For each of 8 films that contain zinc, the table shows the electron affinity, ionisation energy and minimum direct gap. These are calculated values (HSE06@PBE, GPAW 26.7.0). Before the calculations, each structure was relaxed with PBE.

```
crystal         crystal structure    film  electron affinity (eV)  ionisation energy (eV)  minimum direct gap (eV)
K4ZnP2(11-20)                R-3m   5.7 Å                     1.4                    2.55                      1.1
ZnTe(110)             zinc blende  17.5 Å                     3.5                    5.67                      2.2
ZnSe(110)             zinc blende  18.3 Å                     3.9                    6.36                      2.4
ZnCd4Te5(100)                Imm2   4.6 Å                     3.2                    5.87                      2.7
MgZnTe2(11-20)               P3m1   8.9 Å                     3.1                    6.10                      3.0
ZnCdSeS(11-20)               P3m1   4.1 Å                     3.4                    6.83                      3.4
ZnBeSe2(11-20)               P3m1   3.9 Å                     2.7                    6.93                      4.3
MgZnF4(100)               P-42_1m   7.1 Å                     3.9                   10.84                      6.9
```

MgZnF4(100) has the highest ionisation energy in the table, at 10.84 eV. K4ZnP2(11-20) has the lowest ionisation energy, at 2.55 eV. Ordering the crystals by rising ionisation energy puts them roughly in order of rising minimum direct gap too. ZnSe(110) and ZnCd4Te5(100) are an exception. ZnSe(110) has a higher ionisation energy than ZnCd4Te5(100) (6.36 eV and 5.87 eV), but a smaller minimum direct gap (2.4 eV and 2.7 eV).